What follows is a table of density of states near the Fermi level and maximum shift of a host atom for 12 point defects in crystals that contain carbon, computed with PBEsol in VASP 6.6.1.

```
crystal,crystal structure,defect,DOS within 0.4 eV of the Fermi level (states/eV per atom),max. shift of a host atom (Å)
ScBC,P6_3/mmc,"C interstitial, cell of 25 atoms",0.2,0.7
TaSiC2,P3m1,"Si vacancy (site 2 of 4), cell of 47 atoms",0.3,0.5
Si7C,Cm,"Si vacancy (site 3 of 7), cell of 31 atoms",0.2,0.7
Ti2Mo2C3,R3m,"C vacancy (site 2 of 3), cell of 27 atoms",0.6,0.1
WSiC2,P3m1,"Cu interstitial, cell of 37 atoms",0.3,1.1
Ta2NbC3,P-6m2,"Nb vacancy, cell of 35 atoms",0.3,0.1
Si2GeC,R3m,"C vacancy, cell of 27 atoms",0.2,1.4
Ti4C3N,Pm-3m,"Ti vacancy (next to 6 C), cell of 31 atoms",0.3,0.0
Si3Ge2C,P3m1,"C-on-Ge antisite (site 1 of 2), cell of 24 atoms",0.1,0.3
HfTiCN,P4/mmm,"Hf vacancy, −1% biaxial strain in the (001) plane, cell of 31 atoms",0.2,0.1
Ti8C5,R-3m,"Ti interstitial, cell of 27 atoms",0.5,0.5
TaNb5C6,P-6,"Nb vacancy (site 4 of 4), cell of 35 atoms",0.3,1.0
```

- The maximum shift of a host atom is largest for the C vacancy in Si2GeC (1.4 Å) and smallest for the Ti vacancy in Ti4C3N (0.0 Å).
- If you sort the crystals by maximum shift of a host atom, the density of states near the Fermi level jumps around without any clear trend.
- Averaged over the 4 crystals that contain titanium, the maximum shift of a host atom is 0.2 Å. For the remaining crystals the mean is 0.7 Å.